**Volume per atom and band gap across crystals of space group R3 that contain oxygen**

Calculated values of the volume per atom and band gap are reported here for 14 crystals of space group R3 that contain oxygen. All calculations used PBEsol as implemented in VASP.

| crystal | volume per atom (Å³) | band gap (eV) |
|---|---|---|
| LiBiO3 | 12.56 | 0.00 |
| MgCuGeSnO6 | 10.52 | 0.00 |
| Fe3SeO6 | 10.62 | 0.00 |
| Ta3MoO6 | 11.14 | 0.00 |
| Zn2Cd2GeSn3O12 | 11.80 | 1.28 |
| In3SbO6 | 13.32 | 1.32 |
| VCd2BO6 | 11.20 | 2.12 |
| AlBiO3 | 12.15 | 2.41 |
| MgZn3Si2Sn2O12 | 10.18 | 2.56 |
| HfAl2SnO6 | 10.59 | 2.69 |
| Na2Li2TaNb3O12 | 11.32 | 3.12 |
| ZrZn2GeO6 | 10.61 | 3.13 |
| BaCaScNbO6 | 13.12 | 3.25 |
| ScAl3Ga4O12 | 9.51 | 4.00 |

The 3 crystals that contain aluminium have a mean band gap of 3.03 eV, compared with 1.53 eV for the rest. Within this set, the volume per atom shows no consistent dependence on the band gap.

Calculations of this kind do not establish whether all of these crystals can be made, and some of them exist only on paper.